This table holds 9 magnesium vacancies. For each one it gives the outward shift of the neighbours and defect formation energy, as calculated with PBEsol in Quantum ESPRESSO 7.5.

```
crystal    crystal structure                                                                  defect  mean outward shift of neighbours (Å)  defect formation energy (eV)
Ba2Mg                 I4/mcm                                            Mg vacancy, cell of 23 atoms                                  0.03                           0.4
LaMgNi4                F-43m                                            Mg vacancy, cell of 23 atoms                                  0.01                           0.8
MgTi2O4               spinel                                            Mg vacancy, cell of 27 atoms                                  0.10                           1.5
SrMgSe2                 R-3m  Mg vacancy, −1.5% biaxial strain in the (0001) plane, cell of 27 atoms                                  0.13                           5.0
KMgH3       cubic perovskite                                            Mg vacancy, cell of 39 atoms                                  0.12                           5.4
Mg2ZnCdO4             P4/mmm                                            Mg vacancy, cell of 31 atoms                                  0.17                           5.7
Mg6SO5                  P2/m                              Mg vacancy (site 2 of 4), cell of 23 atoms                                  0.05                           5.8
MgZn4O5                 R-3m                                            Mg vacancy, cell of 39 atoms                                  0.14                           6.9
MgZnO2                  P3m1                              Mg vacancy (site 1 of 3), cell of 35 atoms                                  0.29                           8.6
```

The outward shift of the neighbours ranges from 0.01 Å for the Mg vacancy in LaMgNi4 to 0.29 Å for the Mg vacancy in MgZnO2. The table shows a trend. When the outward shift of the neighbours is larger, the defect formation energy is mostly higher too. Among the departures from this tendency is the Mg vacancy in SrMgSe2. Its outward shift of the neighbours of 0.13 Å exceeds the 0.05 Å of the Mg vacancy in Mg6SO5, whereas its defect formation energy (5.0 eV) is lower than the 5.8 eV found for the Mg vacancy in Mg6SO5. Of the crystals here, 3 contain zinc. For them the mean outward shift of the neighbours is 0.20 Å, against 0.07 Å for the others. All defects here carry no charge. The energies assume that atoms are exchanged with the pure elements.